## Calculated minimum direct gaps of crystals that contain arsenic

For 16 crystals that contain arsenic, the minimum direct gaps come from calculations with HSE06 in PySCF. The table collects them. Before these calculations, the structures had been relaxed with PBEsol. The formula alone gives the mean atomic mass. No calculation was needed for it.

```
crystal             mean atomic mass (u)  minimum direct gap (eV)
Al2In2Sb3As (Pmm2)                    90                      1.0
Al3SbAs2 (P3m1)                       59                      1.4
Al3As2P (P3m1)                        44                      3.0
AlGaSbAs (P3m1)                       73                      0.8
KSr2AsBr2 (P-6m2)                     75                      1.1
AlGaIn2As4 (Cm)                       78                      0.8
Al4As3P (Amm2)                        45                      2.2
AlIn2As2P (P3m1)                      73                      1.2
In3As2P (P3m1)                        88                      0.5
AlIn3AsP3 (P3m1)                      67                      1.3
ScAlAs2 (P-4m2)                       55                      2.1
Ga3InAs4 (P-4m2)                      78                      0.8
Ga4AsP3 (Amm2)                        56                      2.1
Ga3AsP2 (P3m1)                        58                      2.0
In2AsP (P3m1)                         84                      0.7
Ga3As2P (P3m1)                        65                      1.5
```

In general, a higher mean atomic mass goes with a smaller minimum direct gap. An exception to the trend: Al2In2Sb3As has a higher mean atomic mass than AlGaSbAs (90 u against 73 u), but a larger minimum direct gap (1.0 eV against 0.8 eV). Down the group, the minimum direct gap falls without a break: Al3As2P 3.0 eV, Ga3As2P 1.5 eV, In3As2P 0.5 eV. The mean minimum direct gap is 0.9 eV for the 7 crystals that contain indium, and 1.8 eV for the others.